Effective electron masses for a set of crystals that contain yttrium

For 12 crystals that contain yttrium, the table gives effective electron masses. The values come from WC calculations that I run in FLEUR. These values use structures that I first relax with PBE. The column with the mean atomic mass needs no calculation beyond the formula.

| crystal | mean atomic mass (u) | electron mass (mₑ) |
|---|---|---|
| YInN2 (R-3m) | 57.9 | 0.167 |
| BaCaYTaO6 (F-43m) | 54.3 | 0.594 |
| YScIn2N4 (Pmm2) | 52.4 | 0.198 |
| YGaN2 (I4_1/amd) | 46.7 | 0.419 |
| YScAlInN4 (Pmm2) | 41.5 | 0.667 |
| YAlN2 (I4_1/amd) | 36.0 | 0.342 |
| YAlN2 (P3m1) | 36.0 | 0.294 |
| YAlN2 (R-3m) | 36.0 | 0.318 |
| KYF4 (R-3m) | 34.0 | 0.562 |
| YScAlN3 (P3m1) | 33.8 | 0.282 |
| YAlO3 (cubic perovskite) | 32.8 | 0.457 |
| YScAl2N4 (Pmm2) | 30.5 | 0.355 |

YInN2 has the smallest effective electron mass, 0.167 mₑ, and YScAlInN4 the largest, 0.667 mₑ. Sorting by effective electron mass does not bring the mean atomic mass into any clear order in this set. Averaged over the crystals that contain nitrogen, 9 in all, the effective electron mass is 0.338 mₑ. For the rest it is 0.538 mₑ.